### Computed change in volume per atom, distance to the site's neighbours and substitution energy of niobium-doped crystals

Calculated change in volume per atom, distance to the site's neighbours and substitution energy are given here for 8 niobium-doped crystals. The method is PET-MAD-S 1.6, and the program is UPET 0.3.1.

| crystal | crystal structure | defect | change in volume (%) | mean distance to neighbours (Å) | substitution energy (eV) |
|---|---|---|---|---|---|
| TaB2 | P6/mmm | Nb-doped, +0.75% biaxial strain in the (0001) plane, cell of 24 atoms | 0.1 | 2.444 | −0.2 |
| HfB2 | P6/mmm | Nb-doped, cell of 24 atoms | −0.4 | 2.496 | 0.5 |
| ReWO6 | Fm-3m | Nb-doped, cell of 32 atoms | 0.9 | 1.945 | −1.1 |
| WMo3N4 | P-3m1 | Nb-doped, cell of 32 atoms | 0.4 | 2.229 | −1.9 |
| HfN | rock salt | Nb-doped, cell of 54 atoms | −0.1 | 2.313 | 1.2 |
| Hf3P2 | Pnma | Nb-doped, cell of 40 atoms | −0.5 | 2.656 | 0.5 |
| ScHf5 | P-62m | Nb-doped, cell of 36 atoms | −0.7 | 3.143 | 0.6 |
| HfTi2CN2 | Imm2 | Nb-doped, cell of 30 atoms | 0.7 | 2.229 | 1.3 |

The distance to the site's neighbours and the change in volume per atom tend to move in opposite directions in this table. One exception is Nb-doped TaB2. Its distance to the site's neighbours of 2.444 Å exceeds the 2.313 Å of Nb-doped HfN. Its change in volume per atom, 0.1 %, is nevertheless larger than the −0.1 % of Nb-doped HfN. The mean distance to the site's neighbours is 2.567 Å for crystals that contain hafnium. There are 5 of them. The remaining crystals average 2.206 Å. The distance to the site's neighbours is largest for Nb-doped ScHf5 (3.143 Å). It is smallest for Nb-doped ReWO6 (1.945 Å). The energies are for neutral defects. Exchange of atoms is with the pure elements.